The following table summarizes the elastic constant C44 and minimum direct gap calculated for 15 crystals of three elements, where every calculation used PBEsol+D3(BJ) in SIESTA 5.4.2.

| crystal | structure | C44 (GPa) | minimum direct gap (eV) |
|---|---|---|---|
| Ca2ZnN2 | I4/mmm | 24 | 0.9 |
| ZnSnO3 | R32 | 59 | 1.2 |
| ZnHgSe2 | P-4m2 | 23 | 0.2 |
| Ga2AsP | P3m1 | 37 | 1.0 |
| LiCuS | half-Heusler | 53 | 1.2 |
| LuAl3O6 | R3 | 110 | 5.0 |
| GaIn3P4 | P-43m | 47 | 1.0 |
| AlGa2As3 | P3m1 | 37 | 1.0 |
| RbLaF4 | R-3m | 23 | 6.5 |
| LaAgF4 | R-3m | 16 | 2.4 |
| Ca2BrCl3 | P-6m2 | 3 | 4.2 |
| Al2SbAs | R3m | 29 | 0.6 |
| MgZnSe2 | P6_3mc | 13 | 1.8 |
| Cs4SeS4 | P-43m | 6 | 1.5 |
| In3BP4 | P-43m | 53 | 1.0 |

The highest elastic constant C44 in the table is found for LuAl3O6, at 110 GPa, and the lowest for Ca2BrCl3, at 3 GPa. Comparing the elastic constant C44 with the minimum direct gap, we find no clear trend in this table. Averaged over the 3 crystals that contain aluminium, the elastic constant C44 is 59 GPa, compared with 30 GPa for the others.